# Computed values of formation energy and mean nearest-neighbour distance for crystals of space group P3m1

The table below lists the formation energy and mean nearest-neighbour distance of 15 crystals of space group P3m1, as calculated with PBEsol in VASP 6.6.1. Unlike the other columns, the mean atomic mass is obtained from the formula alone and was not calculated.

```
crystal       formation energy (eV/atom)  mean nearest-neighbour distance (Å)  mean atomic mass (u)
CsKBa2Na8                         0.0153                                 3.83                  52.5
HgPb3Te3S                        -0.1708                                 2.97                 154.6
AgAu                             -0.0266                                 2.86                 152.4
GeSn2Pb3                          0.2206                                 2.79                 155.3
Cd4Pb2Te3Se3                     -0.3470                                 2.75                 123.6
AlIn5Cu3                         -0.0269                                 2.64                  88.0
Cd4Pb2Se3S3                      -0.4706                                 2.62                  99.8
Ni2Cu3Pd4Sn3                     -0.2561                                 2.57                  90.8
LaAlP2                           -0.5928                                 2.48                  57.0
AlGa5As6                         -0.3243                                 2.45                  68.8
Al3AsP2                          -0.5201                                 2.38                  36.3
Li4S3O                           -1.0567                                 2.19                  17.5
TiCr3Mo4N8                       -0.7795                                 2.08                  43.7
KLuZnH6                          -0.1744                                 1.90                  31.7
Mg3BeO4                          -2.6187                                 1.84                  18.2
```

The mean nearest-neighbour distance ranges from 1.84 Å for Mg3BeO4 to 3.83 Å for CsKBa2Na8. The mean atomic mass and the mean nearest-neighbour distance are seen to rise together in most cases, so that crystals with a higher mean atomic mass tend to show a larger mean nearest-neighbour distance. An exception to this is found in Cd4Pb2Se3S3 and CsKBa2Na8. The mean atomic mass of Cd4Pb2Se3S3 is higher (99.8 u against 52.5 u), yet its mean nearest-neighbour distance is smaller, at 2.62 Å compared with 3.83 Å.